Crystals that contain tantalum: mean nearest-neighbour distance and electron mean free path at 300 K

13 crystals that contain tantalum, each with its mean nearest-neighbour distance and electron mean free path at 300 K. The numbers come from my r2SCAN calculations in the unnamed plane-wave code.

| crystal | structure | mean nearest-neighbour distance (Å) | electron mean free path at 300 K (nm) |
|---|---|---|---|
| Hf2TaN3 | P-6m2 | 2.253 | 2 |
| Ta2WMoC4 | Pmm2 | 2.219 | 2 |
| TiTaNbN3 | Amm2 | 2.191 | 4 |
| HfTi2TaN4 | Pmm2 | 2.160 | 4 |
| ZrTa3C4 | Cmmm | 2.239 | 4 |
| TaNb4C2N3 | P-6m2 | 2.224 | 5 |
| TiTaSi4 | Amm2 | 2.503 | 5 |
| TaSiGe | F222 | 2.567 | 7 |
| ZrTa3Al2C2 | P3m1 | 2.361 | 8 |
| Ta3Mo2 | R-3m | 2.751 | 9 |
| HfTaCN | P3m1 | 2.227 | 10 |
| TaWSi4 | P4/mmm | 2.628 | 16 |
| Ta2RuW | Heusler | 2.762 | 35 |

The electron mean free path at 300 K and the mean nearest-neighbour distance tend to rise together in this table. HfTaCN and TiTaSi4 go against this. HfTaCN has the longer electron mean free path at 300 K (10 nm against 5 nm), yet its mean nearest-neighbour distance is smaller: 2.227 Å against 2.503 Å.